This data set lists the maximum zone-centre phonon frequency without LO shift, mean nearest-neighbour distance and minimum optical phonon frequency of 13 crystals of two elements, all calculated with PET-OMat-S in UPET 0.3.1.

| crystal | max. phonon at Γ, no LO shift (cm⁻¹) | mean nearest-neighbour distance (Å) | min. optical phonon at Γ (cm⁻¹) |
|---|---|---|---|
| V2N (CdI2 type) | 610.99 | 2.0033 | 199 |
| Si5Ge (P31m) | 491.55 | 2.3722 | 97 |
| AlP (wurtzite) | 428.38 | 2.3827 | 103 |
| FeCo3 (Cu3Au type) | 283.99 | 2.5010 | 189 |
| Ni3Sn (Fm-3m) | 230.03 | 2.5642 | 161 |
| OsMo3 (Pm-3n) | 272.52 | 2.5669 | 108 |
| Ru4Mo3 (R-3m) | 219.55 | 2.7285 | 55 |
| WMo7 (P2/m) | 254.35 | 2.7372 | 103 |
| BiP (R3m) | 233.91 | 2.7634 | 160 |
| ZrZn2 (cubic Laves) | 260.58 | 2.7707 | 101 |
| InPd (WC type) | 186.59 | 2.8011 | 113 |
| Ta2Nb3 (R-3m) | 184.84 | 2.8196 | 99 |
| Ta3W (Fm-3m) | 174.40 | 2.8408 | 129 |

Among the crystals listed, the largest mean nearest-neighbour distance belongs to Ta3W (2.8408 Å) and the smallest mean nearest-neighbour distance to V2N (2.0033 Å). Looking at the maximum zone-centre phonon frequency without LO shift and the mean nearest-neighbour distance side by side, one tends to fall as the other rises: a higher maximum zone-centre phonon frequency without LO shift mostly comes with a smaller mean nearest-neighbour distance. An example that runs the other way is ZrZn2, whose maximum zone-centre phonon frequency without LO shift of 260.58 cm⁻¹ is higher than the 230.03 cm⁻¹ of Ni3Sn, while its mean nearest-neighbour distance, 2.7707 Å, is larger than the 2.5642 Å found for Ni3Sn.